Table of Young's modulus, bulk modulus and volume per atom for crystals that contain titanium

The table lists the Young's modulus, bulk modulus and volume per atom of 11 crystals that contain titanium, as calculated with SevenNet-l3i5 in SevenNet.

\begin{tabular}{lrrr}
\hline
crystal & Young's modulus (GPa) & bulk modulus (GPa) & volume per atom (Å³) \\
\hline
Ti3AlN4 (Pm-3m) & 370 & 285 & 9.432 \\
Ti2CrN3 (Immm) & 237 & 240 & 9.340 \\
HfTi2CN2 (P-3m1) & 355 & 231 & 10.622 \\
TiNbCo6 (P-6m2) & 149 & 212 & 11.893 \\
TiCo4Mo (P-6m2) & 180 & 208 & 12.216 \\
HfTi2WO8 (Pmmm) & 217 & 203 & 11.685 \\
HfTiC2 (P3m1) & 177 & 184 & 13.692 \\
Ti2N2O (I4/mmm) & 86 & 180 & 14.384 \\
TiO2 (C2/m) & 153 & 174 & 12.229 \\
Sr2ZrTiO6 (Amm2) & 101 & 125 & 13.831 \\
TiCo2IrSi4 (Pm) & 126 & 125 & 12.766 \\
\hline
\end{tabular}

The largest volume per atom in the table is found for Ti2N2O (14.384 Å³), the smallest for Ti2CrN3 (9.340 Å³). Crystals with a larger volume per atom mostly have a lower Young's modulus. One exception is given by HfTiC2 and TiNbCo6, with values of volume per atom of 13.692 Å³ and 11.893 Å³ and values of Young's modulus of 177 GPa and 149 GPa. Here the crystal with the larger volume per atom, HfTiC2, has the higher Young's modulus. For Ti3AlN4 and Ti2CrN3, the values of volume per atom lie close together (9.432 Å³, 9.340 Å³), whereas those of Young's modulus do not (370 GPa, 237 GPa).